I calculated maximum zone-centre phonon frequency without LO shift and minimum optical phonon frequency for 6 crystals of space group P6_3/mmc that contain phosphorus with PBE, using GPAW. The results are collected in the table below.

| crystal | max. phonon at Γ, no LO shift (cm⁻¹) | min. optical phonon at Γ (cm⁻¹) |
|---|---|---|
| K3P | 165.1 | 57 |
| BaAl2P2 | 409.3 | 43 |
| P2Te | 480.0 | −96 |
| Li3P | 482.7 | 127 |
| WP2 | 560.1 | 72 |
| Nb2BP | 610.5 | 132 |

I find the highest maximum zone-centre phonon frequency without LO shift for Nb2BP (610.5 cm⁻¹) and the lowest for K3P (165.1 cm⁻¹). The minimum optical phonon frequency and the maximum zone-centre phonon frequency without LO shift tend to rise together: a higher minimum optical phonon frequency usually comes with a higher maximum zone-centre phonon frequency without LO shift. This does not hold for K3P and P2Te. Although K3P has the higher minimum optical phonon frequency (57 cm⁻¹ against −96 cm⁻¹), its maximum zone-centre phonon frequency without LO shift of 165.1 cm⁻¹ is lower than that of P2Te, 480.0 cm⁻¹. The table gives phonon frequencies. I have written imaginary ones as negative values, and each of them indicates that the structure is not stable in this arrangement.